### Elastic constant C12 and lattice parameter a of crystals of the Cu3Au type

This table covers 6 crystals of the Cu3Au type. Its columns give the elastic constant C12 and lattice parameter a. The numbers come from PET-OMat-S calculations run in UPET.

```
crystal  C12 (GPa)   a (Å)
Cu3Ge       100.43  3.7119
MgAu3       101.96  4.1431
YTl3         35.82  4.7805
ScSi3        62.20  3.9606
La3Pb        32.30  5.0816
NiW3        272.98  3.9042
```

There is a tendency in the table. Crystals with a larger lattice parameter a generally show a lower elastic constant C12. It holds for most crystals, but not necessarily for all. Not every crystal follows this trend. Compare MgAu3 with Cu3Ge. MgAu3 has the larger lattice parameter a of the two, 4.1431 Å against 3.7119 Å. Yet its elastic constant C12 is higher, 101.96 GPa against 100.43 GPa. The elastic constant C12 is highest for NiW3. Its value is 272.98 GPa. The elastic constant C12 is lowest for La3Pb. Its value is 32.30 GPa.